Calculated shear modulus, bulk modulus, Poisson's ratio and lattice parameter a of crystals with the antifluorite structure

This table gives calculated values, not measured ones: the shear modulus, bulk modulus, Poisson's ratio and lattice parameter a of 16 crystals with the antifluorite structure, obtained with LDA in VASP.

| crystal | shear modulus (GPa) | bulk modulus (GPa) | Poisson's ratio | a (Å) |
|---|---|---|---|---|
| Cd2C | 42.50 | 112 | 0.332 | 5.7310 |
| Cs2Te | 3.99 | 13 | 0.365 | 8.6370 |
| Zn2C | 90.73 | 163 | 0.266 | 5.0827 |
| Be2C | 246.80 | 216 | 0.086 | 4.2792 |
| Na2Se | 16.64 | 29 | 0.257 | 6.6415 |
| Li2O | 78.08 | 94 | 0.174 | 4.5032 |
| Mg2Pb | 25.32 | 42 | 0.251 | 6.7513 |
| K2Te | 7.40 | 17 | 0.308 | 7.9401 |
| Mg2Ge | 46.22 | 56 | 0.178 | 6.3054 |
| Cu2Se | 2.29 | 110 | 0.490 | 5.6648 |
| Li2S | 36.27 | 46 | 0.189 | 5.5723 |
| Rb2Te | 5.84 | 15 | 0.329 | 8.2777 |
| Mg2C | 89.54 | 103 | 0.164 | 5.3668 |
| Mg2Si | 47.52 | 59 | 0.184 | 6.2686 |
| Na2Te | 12.17 | 23 | 0.276 | 7.1109 |
| Li2Se | 29.29 | 39 | 0.198 | 5.8580 |

Be2C marks the lower end of the Poisson's ratio values with 0.086, and Cu2Se the upper end with 0.490. In general, the shear modulus falls as the Poisson's ratio rises, although not in every case. Cd2C departs from this tendency: its Poisson's ratio is higher than that of Na2Se (0.332 against 0.257), yet its shear modulus is higher (42.50 GPa against 16.64 GPa). Zn2C and Mg2Ge also depart from the tendency: Zn2C has the higher Poisson's ratio (0.266 against 0.178), yet its shear modulus is higher (90.73 GPa against 46.22 GPa).